# Debye temperature and longitudinal speed of sound of crystals that contain iron, as calculated

What you see in the table are the Debye temperature and longitudinal speed of sound of 15 crystals that contain iron, calculated with PET-OMat-S using UPET 0.3.1. The mean atomic mass is just the formula's atomic masses averaged, so it is not an output of the calculations.

```
crystal,structure,elastic Debye temperature (K),mean atomic mass (u),longitudinal speed of sound (km/s)
AlFe2SbO6,R3,572.1,35.64,7.1
KHf2FeO6,Amm2,397.9,54.79,5.6
FeSeS,P2_12_12,541.7,55.63,6.6
Fe6CoNi,P4/mmm,451.4,56.59,5.7
MnFe2Ni3,Pmma,426.8,57.12,4.9
Fe2Co5,C2/m,402.8,58.05,5.5
FeCoNiCu,Pmn2_1,413.3,59.25,5.2
YFeBi2O6,R3,291.6,65.87,4.3
FeCoNiPd,Pmmm,427.2,69.97,5.5
FeCoCuPd,Pmmm,378.5,71.19,5.2
BaFeCuAs2,I-4m2,248.9,81.31,3.6
BaFeAgAs2,I-4m2,206.2,90.18,3.3
Fe4Te7S,R3,356.6,95.72,4.9
Ta2GaFe3,P6_3/mmc,378.2,99.86,5.1
MnFeCo3Pt3,P4mm,346.7,109.10,4.2
```

The Debye temperature and the longitudinal speed of sound mostly go up together here. Where the Debye temperature is higher, the longitudinal speed of sound is usually higher too. Not every pair fits. For MnFe2Ni3 the Debye temperature is 426.8 K and for KHf2FeO6 it is 397.9 K, so MnFe2Ni3 is ahead there. Its longitudinal speed of sound, however, is lower: 4.9 km/s for MnFe2Ni3, 5.6 km/s for KHf2FeO6. If you scan the longitudinal speed of sound column, the top value belongs to AlFe2SbO6 with 7.1 km/s and the bottom value to BaFeAgAs2 with 3.3 km/s.